# Distance to the site's neighbours, maximum gap near the Fermi level and change in volume per atom of point defects in crystals that contain silver

The distance to the site's neighbours, maximum gap near the Fermi level and change in volume per atom of 9 point defects in crystals that contain silver were calculated with PBE in VASP and are listed below.

```
crystal     crystal structure                                                             defect  mean distance to neighbours (Å)  max. gap near the Fermi level (eV)  change in volume (%)
Li2Al3AgO6               C2/m                                         Si-doped, cell of 36 atoms                           1.8309                               1.876                  7.65
KLi2AgF4                  I-4                                         Mg-doped, cell of 32 atoms                           1.9612                               2.406                  0.93
LiTa2AgO6                  R3                                         Mg-doped, cell of 40 atoms                           2.1812                               2.154                 −0.22
VCdAgO4                  Pnma                                         Cu-doped, cell of 28 atoms                           2.1873                               1.028                 −1.48
Ag3SbS3                   R3c                                         Mg-doped, cell of 28 atoms                           2.3768                               1.065                 −0.25
NaLi4Ag3S4              P-43m                                                             25% Pb                           2.9152                               1.237                 13.45
AgBiAsI                   R3m                                                              25% S                           3.0505                               0.416                  0.70
AgSbTeSe                 P3m1  I-doped, −2% biaxial strain in the (0001) plane, cell of 36 atoms                           3.3015                               0.293                  3.60
K2AgAs                   Cmcm                                         Cs-doped, cell of 32 atoms                           3.8332                               1.037                  1.71
```

- Of all entries, Mg-doped KLi2AgF4 has the largest maximum gap near the Fermi level and I-doped AgSbTeSe the smallest: 2.406 eV and 0.293 eV.
- The distance to the site's neighbours tends to be smaller where the maximum gap near the Fermi level is larger.
- An exception: the maximum gap near the Fermi level of NaLi4Ag3S4 with 25% Pb is larger than that of Cu-doped VCdAgO4 (1.237 eV against 1.028 eV), but its distance to the site's neighbours is larger (2.9152 Å against 2.1873 Å).
- Mean maximum gap near the Fermi level: 1.918 eV for the 4 crystals that contain lithium, 0.768 eV for the rest.